Table of substitution energy, maximum gap near the Fermi level and distance to the site's neighbours for aluminium-doped crystals

These are calculated values, not measured ones: substitution energy, maximum gap near the Fermi level and distance to the site's neighbours for 11 aluminium-doped crystals, computed with PBE using VASP.

```
crystal    crystal structure                      defect  substitution energy (eV)  max. gap near the Fermi level (eV)  mean distance to neighbours (Å)
KMgAs                 P4/nmm  Al-doped, cell of 24 atoms                     1.329                                 0.9                            2.660
SnPb2S3               P2_1/m  Al-doped, cell of 24 atoms                    -0.058                                 0.2                            2.509
Mg2CdAsP                P3m1  Al-doped, cell of 30 atoms                    -0.210                                 0.6                            2.486
Ga6AsP5                   R3  Al-doped, cell of 24 atoms                    -0.410                                 1.2                            2.390
CdZnS2                 P-4m2  Al-doped, cell of 32 atoms                     0.054                                 1.4                            2.314
Y2ScInN4               I-4m2  Al-doped, cell of 32 atoms                    -1.765                                 1.0                            2.277
CaCdF4                  R-3m  Al-doped, cell of 24 atoms                     2.678                                 3.8                            2.222
YSc2In2N5               R-3m  Al-doped, cell of 30 atoms                    -2.129                                 1.3                            2.196
ZnSnO3                   R-3  Al-doped, cell of 40 atoms                    -1.486                                 1.4                            1.958
MgZnO2                  Ama2  Al-doped, cell of 32 atoms                    -2.479                                 1.8                            1.815
SiO2                      C2  Al-doped, cell of 24 atoms                     2.352                                 5.4                            1.752
```

The maximum gap near the Fermi level and the distance to the site's neighbours tend to move in opposite directions in this table. Al-doped CaCdF4 and Al-doped ZnSnO3 go against this: the maximum gap near the Fermi level of Al-doped CaCdF4 is larger (3.8 eV against 1.4 eV), yet its distance to the site's neighbours is larger (2.222 Å against 1.958 Å).

The maximum gap near the Fermi level ranges from 0.2 eV for Al-doped SnPb2S3 up to 5.4 eV for Al-doped SiO2. The 3 crystals that contain oxygen have a mean maximum gap near the Fermi level of 2.9 eV, against 1.3 eV for the rest. The defects are neutral, and their energies are for atoms exchanged with the pure elements.